**Table of formation energy and band gap: crystals of space group R3m that contain fluorine**

Calculated values of formation energy and band gap follow for 15 crystals of space group R3m that contain fluorine. Method: PBE. Program: VASP 6.6.1. Mean atomic mass is taken from the formula rather than calculated.

<table>
<tr><th>crystal</th><th>formation energy (eV/atom)</th><th>band gap (eV)</th><th>mean atomic mass (u)</th></tr>
<tr><td>Hg2AsF</td><td>-0.4122</td><td>0.0</td><td>123.8</td></tr>
<tr><td>Y2ClF</td><td>-1.9726</td><td>0.0</td><td>58.1</td></tr>
<tr><td>VNiF</td><td>-0.9673</td><td>0.0</td><td>42.9</td></tr>
<tr><td>CdHgAsF</td><td>-0.5501</td><td>0.0</td><td>101.7</td></tr>
<tr><td>Hg2PF</td><td>-0.3862</td><td>0.0</td><td>112.8</td></tr>
<tr><td>LuAuPF</td><td>-1.5991</td><td>0.0</td><td>105.5</td></tr>
<tr><td>Hg2NF</td><td>0.1597</td><td>0.0</td><td>108.5</td></tr>
<tr><td>LuCuPF</td><td>-1.7029</td><td>0.2</td><td>72.1</td></tr>
<tr><td>LuAgPF</td><td>-1.5469</td><td>0.4</td><td>83.2</td></tr>
<tr><td>LiCuBrF</td><td>-1.4141</td><td>0.8</td><td>42.3</td></tr>
<tr><td>Mg2AsF</td><td>-1.3482</td><td>1.0</td><td>35.6</td></tr>
<tr><td>Cs2GaTlCl3F3</td><td>-1.7419</td><td>1.3</td><td>70.3</td></tr>
<tr><td>BaCeO2F2</td><td>-3.4912</td><td>1.9</td><td>57.9</td></tr>
<tr><td>CaHfO2F2</td><td>-3.5796</td><td>4.5</td><td>48.1</td></tr>
<tr><td>BaHfO2F2</td><td>-3.4017</td><td>4.6</td><td>64.3</td></tr>
</table>

Taking the 3 crystals that contain oxygen, the band gap averages 3.7 eV, against 0.3 eV for the remainder. On the whole, the formation energy is lower where the band gap is larger. Mg2AsF and Y2ClF are an exception. The band gap of Mg2AsF, 1.0 eV, exceeds that of Y2ClF, 0.0 eV, yet the formation energy of Mg2AsF is higher: -1.3482 eV/atom against -1.9726 eV/atom.

Not all of these crystals need be possible to make. Some of them exist only on paper, and calculations like these cannot tell which.